**Change in volume per atom and substitution energy for phosphorus-doped crystals**

The table lists the change in volume per atom and substitution energy of 13 phosphorus-doped crystals, calculated with PBEsol in the unnamed plane-wave code.

| crystal | crystal structure | defect | change in volume (%) | substitution energy (eV) |
|---|---|---|---|---|
| HgSe | zinc blende | P-doped, cell of 54 atoms | -0.73 | 1.084 |
| SiC | zinc blende | P-doped, cell of 54 atoms | -0.51 | 1.155 |
| HgS | zinc blende | P-doped, cell of 32 atoms | -0.37 | 1.188 |
| Cu2O | Pn-3m | P-doped, cell of 48 atoms | -0.47 | 1.224 |
| TiS2 | Fd-3m | P-doped, cell of 48 atoms | -0.05 | 2.169 |
| CaZrS3 | Pnma | P-doped, cell of 40 atoms | -0.47 | 2.448 |
| Mg3BN3 | P6_3/mmc | P-doped, cell of 56 atoms | 3.55 | 2.501 |
| HfTaNb4N6 | Amm2 | P-doped, cell of 24 atoms | 4.26 | 3.514 |
| AlN | zinc blende | P-doped, cell of 54 atoms | 2.81 | 4.354 |
| Ca3SiO | Imma | P-doped, cell of 30 atoms | 6.97 | 6.076 |
| BaGeB2O6 | R-3 | P-doped, cell of 40 atoms | 3.52 | 6.746 |
| YGaO3 | P6_3cm | P-doped, cell of 30 atoms | 4.15 | 7.181 |
| ZnAl2O4 | spinel | P-doped, cell of 28 atoms | 5.48 | 8.267 |

The substitution energy and the change in volume per atom tend to rise together: where the substitution energy is higher, the change in volume per atom is usually larger. P-doped BaGeB2O6 and P-doped HfTaNb4N6 break the pattern. P-doped BaGeB2O6 has the higher substitution energy, 6.746 eV to 3.514 eV, but its change in volume per atom is smaller, 3.52 % to 4.26 %. Averaged over the 3 crystals that contain sulfur, the change in volume per atom is -0.30 %. For the rest it is 2.90 %. The largest change in volume per atom in the table belongs to P-doped Ca3SiO (6.97 %), the smallest to P-doped HgSe (-0.73 %). The defects are neutral, and their energies are for atoms exchanged with the pure elements.